This table holds calculated density of states near the Fermi level and work function for 12 films with (111) faces, obtained with LDA in GPAW 26.7.0. All structures had first been relaxed with PBEsol.

```json
[
  {"crystal": "Ni(111)", "crystal structure": "fcc", "film": "18.0 Å", "DOS within 0.2 eV of the Fermi level (states/eV per atom)": 1.752, "work function (eV)": 5.475},
  {"crystal": "Au2Rh3(111)", "crystal structure": "–", "film": "11 Å, Au at the surface", "DOS within 0.2 eV of the Fermi level (states/eV per atom)": 1.135, "work function (eV)": 5.388},
  {"crystal": "CoSi2(111)", "crystal structure": "fluorite", "film": "15.4 Å", "DOS within 0.2 eV of the Fermi level (states/eV per atom)": 0.455, "work function (eV)": 5.210},
  {"crystal": "Cu(111)", "crystal structure": "fcc", "film": "16.5 Å", "DOS within 0.2 eV of the Fermi level (states/eV per atom)": 0.307, "work function (eV)": 5.159},
  {"crystal": "Co2CuSi3(111)", "crystal structure": "–", "film": "12 Å, Cu at the surface", "DOS within 0.2 eV of the Fermi level (states/eV per atom)": 0.448, "work function (eV)": 4.803},
  {"crystal": "NiSi2(111)", "crystal structure": "fluorite", "film": "9.4 Å", "DOS within 0.2 eV of the Fermi level (states/eV per atom)": 0.328, "work function (eV)": 4.701},
  {"crystal": "Sc3Al2Ni3(111)", "crystal structure": "–", "film": "10 Å, Ni at the surface", "DOS within 0.2 eV of the Fermi level (states/eV per atom)": 0.832, "work function (eV)": 4.503},
  {"crystal": "LaB6(111)", "crystal structure": "Pm-3m", "film": "11.9 Å", "DOS within 0.2 eV of the Fermi level (states/eV per atom)": 0.125, "work function (eV)": 4.282},
  {"crystal": "CeMgAl6(111)", "crystal structure": "–", "film": "10 Å, Mg at the surface", "DOS within 0.2 eV of the Fermi level (states/eV per atom)": 0.924, "work function (eV)": 4.172},
  {"crystal": "TaCo2Si3(111)", "crystal structure": "–", "film": "12 Å, Ta at the surface", "DOS within 0.2 eV of the Fermi level (states/eV per atom)": 0.345, "work function (eV)": 3.967},
  {"crystal": "VCo2Si3(111)", "crystal structure": "–", "film": "12 Å, V at the surface", "DOS within 0.2 eV of the Fermi level (states/eV per atom)": 0.451, "work function (eV)": 3.693},
  {"crystal": "LaCeAl6(111)", "crystal structure": "–", "film": "10 Å, La at the surface", "DOS within 0.2 eV of the Fermi level (states/eV per atom)": 0.931, "work function (eV)": 3.339}
]
```

Of all entries, the work function was largest for Ni(111) (5.475 eV) and smallest for LaCeAl6(111) (3.339 eV). The values showed no evident connection between work function and density of states near the Fermi level. Across the table, the 3 crystals that contain aluminium had a mean work function of 4.005 eV, and the others one of 4.742 eV.